Net spin moment per atom and Fermi velocity of crystals of the WC type

For 10 crystals of the WC type, the net spin moment per atom and Fermi velocity were calculated with LDA (VWN) using FLEUR and are given below. The geometries were taken from an earlier relaxation with PBEsol.

\begin{tabular}{lrr}
\hline
crystal & net moment per atom (μB) & mean Fermi velocity (×10⁵ m/s) \\
\hline
AlCo & 0.3 & 4.19 \\
NbCo & 0.3 & 3.18 \\
CoNi & 1.1 & 3.10 \\
CoRh & 1.1 & 3.10 \\
CoCu & 0.8 & 2.87 \\
CoAg & 0.8 & 2.75 \\
TaCo & 0.3 & 2.75 \\
NiPt & 0.5 & 2.42 \\
HfV & 0.5 & 2.27 \\
NiPd & 0.5 & 2.03 \\
\hline
\end{tabular}

No clear relation between the Fermi velocity and the net spin moment per atom is apparent in this table.